Here we consider 13 point defects in crystals that contain silicon and report their change in volume per atom, substitution energy and density of states near the Fermi level, which were calculated at the r2SCAN level with the unnamed code.

```
crystal      crystal structure                      defect  change in volume (%)  substitution energy (eV)  DOS within 0.4 eV of the Fermi level (states/eV per atom)
Zr3Ti3SiGe2              P-62m  As-doped, cell of 54 atoms                  -0.1                      -1.1                                                      0.632
WSi2                    I4/mmm  Mg-doped, cell of 48 atoms                   0.8                       3.3                                                      0.184
NbSi5C6                   P3m1   B-doped, cell of 48 atoms                   1.0                       2.0                                                      0.204
HfTi3Si3Ge                  Pm  Mo-doped, cell of 32 atoms                  -0.4                       1.4                                                      0.391
Fe6Si                     R-3m  Co-doped, cell of 28 atoms                  -0.2                      -0.2                                                      0.577
Si3Sn                   P2_1/m  Bi-doped, cell of 32 atoms                   0.7                       0.9                                                      0.194
MoSiC                     I4mm  Ga-doped, cell of 27 atoms                   2.7                      -2.2                                                      0.509
Ti2NiPtSi2              Pmn2_1  Ag-doped, cell of 24 atoms                   0.7                       2.8                                                      0.497
Ti2NbSi2                P4/mbm  Mn-doped, cell of 30 atoms                  -0.4                       1.7                                                      0.485
TiTa2Si2                P4/mbm  Sb-doped, cell of 30 atoms                   2.3                       2.8                                                      0.403
Pt2SiGe                     Pm  Sb-doped, cell of 32 atoms                   1.9                       0.9                                                      0.279
TiTaSi4                   Amm2  Sc-doped, cell of 30 atoms                   1.4                       0.0                                                      0.353
MoSi2                   I4/mmm  Cr-doped, cell of 27 atoms                  -1.3                       0.9                                                      0.097
```

For these crystals, the density of states near the Fermi level and the change in volume per atom appear to vary independently of one another. At one end of the range stands Ga-doped MoSiC, with a change in volume per atom of 2.7 %, and at the other Cr-doped MoSi2, with -1.3 %.